The following table gives calculated surface energy and mean nearest-neighbour distance for 7 films with (001) faces. The calculations used PBE and were carried out in SIESTA 5.4.2.

| crystal | crystal structure | film | surface energy (J/m²) | mean nearest-neighbour distance (Å) |
|---|---|---|---|---|
| CsI(001) | rock salt | 15.6 Å | 0.097 | 3.8470 |
| Ba2CuO3(001) | Immm | 6.5 Å | 0.466 | 2.2279 |
| CrF2(001) | P2_1/c | 7.1 Å | 0.889 | 1.9756 |
| TiAl2(001) | I4_1/amd | 12.1 Å | 1.675 | 2.7406 |
| RhO2(001) | rutile | 6.2 Å | 1.792 | 1.9029 |
| TiSi(001) | Pnma | 7.5 Å | 2.521 | 2.4684 |
| W(001) | bcc | 9.6 Å | 4.207 | 2.6840 |

Of the crystals listed, W(001) has the highest surface energy (4.207 J/m²) and CsI(001) has the lowest surface energy (0.097 J/m²). No clear trend links mean nearest-neighbour distance to surface energy in this set of crystals.